### Computed surface energy, ionisation energy, electron affinity and minimum direct gap for films that contain strontium

We used Quantum ESPRESSO 7.5 with PBEsol to calculate the surface energy, ionisation energy, electron affinity and minimum direct gap of 15 films that contain strontium. The table shows the values.

```
crystal           crystal structure    film  surface energy (J/m²)  ionisation energy (eV)  electron affinity (eV)  minimum direct gap (eV)
Sr2TiSnO6(100)                 I4/m  11.2 Å                    1.1                    6.33                     3.6                      2.7
SrCl2(111)                 fluorite   8.0 Å                    0.2                    7.22                     2.0                      5.5
SrCd2Sb2(11-20)               P-3m1   7.1 Å                    0.6                    4.00                     3.6                      0.4
SrMoSnO6(11-20)                P312  10.7 Å                    0.8                    6.94                     5.4                      1.6
BaSrZnAs2(11-20)               P3m1   8.7 Å                    0.4                    3.73                     2.9                      0.9
SrF2(311)                  fluorite  10.4 Å                    0.9                    6.93                     1.5                      5.5
SrHfO3(001)                    Pnma  11.5 Å                    1.3                    5.84                     2.0                      3.8
SrTe(110)                 rock salt   4.7 Å                    0.5                    4.64                     2.3                      2.3
SrSiN2(010)                  P2_1/c   3.6 Å                    1.5                    3.26                     1.7                      1.5
SrCa4S5(11-20)                 R-3m   6.1 Å                    1.0                    3.98                     2.5                      1.4
SrCO3(001)                     Pnma   4.2 Å                    0.6                    5.02                     1.2                      3.8
SrCa2F6(10-10)                P-3m1   6.8 Å                    0.7                    7.59                     1.5                      6.1
Sr2TiO4(001)                 I4/mmm   6.3 Å                    0.7                    4.06                     2.1                      2.1
CsSrCl3(110)                   Cmcm   8.3 Å                    0.3                    6.87                     2.1                      4.8
BaSrHgAs2(11-20)               P3m1   6.9 Å                    0.4                    3.94                     3.0                      1.0
```

Crystals with a higher ionisation energy mostly have a larger minimum direct gap as well. Compare SrMoSnO6(11-20) and SrCO3(001). The ionisation energy is 6.94 eV for SrMoSnO6(11-20) and 5.02 eV for SrCO3(001). The minimum direct gap of SrMoSnO6(11-20), 1.6 eV, is nevertheless smaller than that of SrCO3(001), 3.8 eV.

The ionisation energy is highest for SrCa2F6(10-10) and lowest for SrSiN2(010). The ionisation energy of SrMoSnO6(11-20) (6.94 eV) is close to that of CsSrCl3(110) (6.87 eV). The minimum direct gap, however, is 1.6 eV for SrMoSnO6(11-20) and 4.8 eV for CsSrCl3(110).